Computed values of formation energy, band gap and effective electron mass for crystals of space group P31m that contain nitrogen

This table records the formation energy, band gap and effective electron mass calculated for 9 crystals of space group P31m that contain nitrogen. VASP was used with PBEsol throughout.

\begin{tabular}{lrrr}
\hline
crystal & formation energy (eV/atom) & band gap (eV) & electron mass (mₑ) \\
\hline
Al2GaIn3N6 & -0.52 & 0.8 & 0.119 \\
AlGa3In2N6 & -0.54 & 1.2 & 0.139 \\
Ga5InN6 & -0.51 & 1.4 & 0.140 \\
Ga6PN5 & -0.48 & 1.3 & 0.151 \\
Al6PN5 & -1.25 & 3.1 & 0.289 \\
Sc6Al3Ga2BN12 & -1.32 & 2.3 & 0.339 \\
B6PN5 & -0.90 & 3.4 & 0.400 \\
AlB5N6 & -1.26 & 4.9 & 0.445 \\
Y5AlN6 & -1.62 & 1.6 & 0.707 \\
\hline
\end{tabular}

Crystals with a larger effective electron mass mostly had a lower formation energy. One counterexample was Ga6PN5, whose effective electron mass of 0.151 mₑ was larger than that of Al2GaIn3N6, at 0.119 mₑ. Its formation energy, −0.48 eV/atom, was nevertheless higher than the −0.52 eV/atom found for Al2GaIn3N6. The formation energy ranged from −1.62 eV/atom for Y5AlN6 to −0.48 eV/atom for Ga6PN5.